Films with (100) faces: calculated work function, surface energy and mean nearest-neighbour distance

The work function, surface energy and mean nearest-neighbour distance shown here for 9 films with (100) faces were not measured but calculated, with PBE as implemented in the unnamed code.

| crystal | crystal structure | film | work function (eV) | surface energy (J/m²) | mean nearest-neighbour distance (Å) |
|---|---|---|---|---|---|
| Ba2TiMnSb4(100) | I-4m2 | 4.4 Å | 4.0 | 0.58 | 2.9204 |
| LaGeSn(100) | I-4m2 | 6.5 Å | 3.2 | 0.74 | 2.8623 |
| WAs2(100) | C2/m | 12.0 Å | 4.6 | 1.10 | 2.5779 |
| AlCuAg(100) | I4mm | 11.0 Å | 4.2 | 1.25 | 2.5952 |
| NiRu2Si6(100) | Immm | 5.8 Å | 4.8 | 1.26 | 2.3592 |
| Al6CuPt2(100) | I4/mmm | 4.2 Å | 4.4 | 1.32 | 2.4826 |
| CoCu(100) | C2/m | 4.1 Å | 4.8 | 1.69 | 2.4122 |
| NbSi2(100) | I4/mmm | 4.9 Å | 4.4 | 2.21 | 2.5787 |
| Zr3Ta2C5(100) | R-3m | 11.2 Å | 4.6 | 4.02 | 2.1741 |

- Of the crystals in the table, Ba2TiMnSb4(100) had the largest mean nearest-neighbour distance, at 2.9204 Å, and Zr3Ta2C5(100) the smallest, at 2.1741 Å.
- On the whole, the mean nearest-neighbour distance decreased as the work function increased, so that crystals with a larger work function mostly had a smaller mean nearest-neighbour distance.
- This did not hold for CoCu(100) and Zr3Ta2C5(100). The work function of CoCu(100), 4.8 eV, exceeded that of Zr3Ta2C5(100), 4.6 eV, but the mean nearest-neighbour distance of CoCu(100) was larger, at 2.4122 Å against 2.1741 Å.